Below we give the volume per atom and density for 8 crystals of space group P4/mmm, as calculated with PBE in VASP. Unlike the other columns, the mean atomic mass is not a calculated result. It follows from the formula alone.

| crystal | volume per atom (Å³) | mean atomic mass (u) | density (g/cm³) |
|---|---|---|---|
| GdIrF | 19.4 | 123 | 10.52 |
| Ta2SiI2 | 26.5 | 129 | 8.06 |
| Al3FeCo2 | 11.7 | 42 | 6.04 |
| Mn2RuSe4 | 25.4 | 75 | 4.92 |
| CaCdF4 | 13.9 | 38 | 4.55 |
| LaTlCl4 | 30.8 | 81 | 4.37 |
| Li2ZrN3 | 11.7 | 25 | 3.47 |
| Sc2GeTe2 | 42.2 | 84 | 3.29 |

A larger volume per atom mostly goes with a higher mean atomic mass in this set. LaTlCl4 and GdIrF illustrate a departure: the volume per atom is 30.8 Å³ for LaTlCl4 and 19.4 Å³ for GdIrF, but the mean atomic mass of LaTlCl4 (81 u) is lower than that of GdIrF (123 u). The trend also fails for Sc2GeTe2 relative to Ta2SiI2. For Sc2GeTe2 we obtain a volume per atom of 42.2 Å³ and a mean atomic mass of 84 u, and for Ta2SiI2 the values are 26.5 Å³ and 129 u. Thus Sc2GeTe2 has the larger volume per atom but the lower mean atomic mass.